### The maximum zone-centre phonon frequency without LO shift, density and volume per atom of crystals that contain potassium

Using revPBE in SIESTA 5.4.2, I worked out the maximum zone-centre phonon frequency without LO shift, density and volume per atom for 6 crystals that contain potassium, and these calculated values make up the table below. It should be said that the mean atomic mass is taken from the formula and is not an output of the calculations.

```
crystal	max. phonon at Γ, no LO shift (cm⁻¹)	density (g/cm³)	volume per atom (Å³)	mean atomic mass (u)
K3Bi (P6_3/mmc)	125	2.81	48.26	81.6
K3Sb (P6_3/mmc)	131	2.17	45.83	59.8
K3P (P6_3/mmc)	167	1.63	37.68	37.1
KBiS2 (R-3m)	240	4.45	29.12	78.0
KNbO3 (R3m)	591	4.33	13.81	36.0
KLiTa2O6 (R3)	910	6.42	13.04	50.4
```

The maximum zone-centre phonon frequency without LO shift ranges from 125 cm⁻¹ for K3Bi up to 910 cm⁻¹ for KLiTa2O6. If the table is arranged by increasing volume per atom, it is arranged by decreasing maximum zone-centre phonon frequency without LO shift at the same time.

With revPBE, calculated volumes are usually a little larger than measured, and the densities are correspondingly slightly too low.